Outward shift of the neighbours and maximum shift of a host atom of point defects in crystals that contain germanium

Calculated values of the outward shift of the neighbours and maximum shift of a host atom are reported for 6 point defects in crystals that contain germanium. All calculations were performed with CP2K 2026.2 at the LDA level.

```
crystal,crystal structure,defect,mean outward shift of neighbours (Å),max. shift of a host atom (Å)
Ge,Pm-3m,"Ge vacancy, cell of 31 atoms",0.1,0.07
GeBi2Sb2Te7,P3m1,"Sb-on-Bi antisite (site 1 of 2), cell of 36 atoms",0.0,0.06
GeO2,Pnnm,"O vacancy, −1% biaxial strain in the (100) plane, cell of 23 atoms",-0.1,0.11
Ge2TeS,Pm,"Ge-on-Te antisite, cell of 32 atoms",-0.2,0.25
Si2GeSn,Pmm2,"Ge vacancy, cell of 31 atoms",-0.3,0.49
SiGe7,P3m1,"Ge vacancy (site 2 of 7), cell of 31 atoms",-0.3,0.42
```

The upper end of the maximum shift of a host atom range is occupied by the Ge vacancy in Si2GeSn (0.49 Å) and the lower end by the Sb-on-Bi antisite in GeBi2Sb2Te7 (0.06 Å). As a general tendency, crystals whose maximum shift of a host atom is larger have a smaller outward shift of the neighbours. This tendency is not followed by the Ge vacancy in Ge and the Sb-on-Bi antisite in GeBi2Sb2Te7. Although the maximum shift of a host atom of the Ge vacancy in Ge is larger (0.07 Å against 0.06 Å), its outward shift of the neighbours of 0.1 Å is larger than the 0.0 Å of the Sb-on-Bi antisite in GeBi2Sb2Te7.